# Data on change in volume per atom, maximum gap near the Fermi level and maximum atomic spin moment for point defects in crystals that contain magnesium

Calculations with r2SCAN in the unnamed code give the change in volume per atom, maximum gap near the Fermi level and maximum atomic spin moment of 12 point defects in crystals that contain magnesium, collected in the table.

| crystal | crystal structure | defect | change in volume (%) | max. gap near the Fermi level (eV) | max. spin moment of an atom (μB) |
|---|---|---|---|---|---|
| Mg2Zn3O5 | R-3m | Ag-doped, cell of 40 atoms | 1.843 | 1.187 | 0.4 |
| Mg2PN3 | Cmc2_1 | 6.25% Sb | 2.822 | 0.938 | 0.2 |
| Mg2SiSnO6 | R3 | In-doped, cell of 40 atoms | 4.688 | 3.936 | 0.1 |
| Mg2Zn3S5 | R3m | Sb-doped, cell of 40 atoms | 1.673 | 1.307 | 0.2 |
| MgCr2O4 | I4_1/amd | N-doped, cell of 28 atoms | -0.083 | 1.674 | 2.4 |
| MgS | rock salt | 12.5% As | 2.530 | 2.104 | 0.3 |
| MgAl2O4 | spinel | Ge-doped, cell of 56 atoms | 1.452 | 3.915 | 0.3 |
| MgSiO3 | Cmcm | 8.33% Bi | 5.164 | 2.857 | 0.2 |
| MgZn5S6 | Cm | Cu-doped, cell of 36 atoms | -0.524 | 2.489 | 0.4 |
| MgO | rock salt | Se-doped, cell of 54 atoms | 2.736 | 1.832 | 0.7 |
| MgSiN2 | Pna2_1 | 12.5% Sb | 3.701 | 1.028 | 0.2 |
| Mg2InSbN4 | Pmn2_1 | Na-doped, cell of 64 atoms | 0.933 | 1.076 | 0.6 |

A larger change in volume per atom mostly goes with a smaller maximum atomic spin moment. The trend does not hold for Se-doped MgO and Ge-doped MgAl2O4. Although the change in volume per atom of Se-doped MgO is larger (2.736 % versus 1.452 %), its maximum atomic spin moment, 0.7 μB, is larger than that of Ge-doped MgAl2O4, 0.3 μB.